For 15 point defects in crystals that contain arsenic, the maximum gap near the Fermi level and outward shift of the neighbours given in the table were obtained from r2SCAN calculations performed with VASP.

```
crystal      crystal structure                                                      defect  max. gap near the Fermi level (eV)  mean outward shift of neighbours (Å)
Al4Sb3As                 I-42m                         Sb-on-As antisite, cell of 32 atoms                                1.36                                   0.1
AlGaIn2AsP3               Amm2                         Al-on-In antisite, cell of 32 atoms                                1.21                                  -0.1
SrCaAsI                   Pmm2                                Ca vacancy, cell of 31 atoms                                1.13                                   2.5
AlGaAsP                    R3m                         As-on-Al antisite, cell of 28 atoms                                1.04                                   0.1
AlAs                  wurtzite                         As-on-Al antisite, cell of 36 atoms                                0.93                                   0.1
AlInAsP                   P3m1  Al-on-P antisite (next to 3 Al and 1 In), cell of 36 atoms                                0.86                                   0.2
GaB2As3                   Imm2                                 B vacancy, cell of 29 atoms                                0.74                                   0.0
KSnAs                   P6_3mc                                 K vacancy, cell of 23 atoms                                0.67                                   0.0
AlGa4As5                    Cm           As-on-Ga antisite (site 4 of 4), cell of 30 atoms                                0.62                                   0.1
Ga5As4P                     Cm                  As vacancy (site 1 of 4), cell of 29 atoms                                0.50                                  -0.2
BaZnAsF                 P4/nmm                                 F vacancy, cell of 31 atoms                                0.46                                   0.2
Ga2InAs3                  Pmm2                         Ga-on-In antisite, cell of 24 atoms                                0.41                                  -0.1
Al5SbAs3P                   Cm   Al vacancy (next to 1 As, 1 P and 2 Sb), cell of 29 atoms                                0.35                                  -0.2
BeSiAs2                  I-42d                                As vacancy, cell of 31 atoms                                0.29                                   0.1
Al3AsP2                   P3m1            Al-on-P antisite (site 2 of 2), cell of 24 atoms                                0.28                                   0.2
```

The maximum gap near the Fermi level ranges from 0.28 eV for the Al-on-P antisite in Al3AsP2 to 1.36 eV for the Sb-on-As antisite in Al4Sb3As. The maximum gap near the Fermi level does not follow the outward shift of the neighbours in any evident way across this set.